This table collects calculated effective electron mass and band gap for 6 crystals that contain barium, obtained with PBEsol+U in Quantum ESPRESSO. Before these calculations, the structures were relaxed with a different method, PBE. The mean atomic mass was not calculated with the method above. It follows from the chemical formula.

\begin{tabular}{lrrr}
\hline
crystal & mean atomic mass (u) & electron mass (mₑ) & band gap (eV) \\
\hline
BaSrHf2O6 (P4/mmm) & 67.8 & 0.478 & 3.662 \\
BaSrZr2O6 (Amm2) & 50.3 & 0.526 & 3.179 \\
Ba2SrZr3O9 (P4/mmm) & 52.0 & 0.502 & 3.118 \\
Ba2HfTiO6 (Pmm2) & 59.7 & 0.855 & 2.701 \\
BaSrTi2O6 (Amm2) & 41.7 & 0.824 & 2.385 \\
Ba2SrTi3O9 (P4mm) & 43.3 & 0.720 & 2.044 \\
\hline
\end{tabular}

The effective electron mass of Ba2HfTiO6, 0.855 mₑ, is the largest value in the table, and that of BaSrHf2O6, 0.478 mₑ, is the smallest. The effective electron mass and the band gap tend to move in opposite directions: a larger effective electron mass usually goes with a smaller band gap. An exception is Ba2HfTiO6, whose effective electron mass of 0.855 mₑ is larger than that of Ba2SrTi3O9 (0.720 mₑ), while its band gap, 2.701 eV, is larger than that of Ba2SrTi3O9, 2.044 eV. On average, the effective electron mass is 0.800 mₑ for the 3 crystals that contain titanium and 0.502 mₑ for the rest.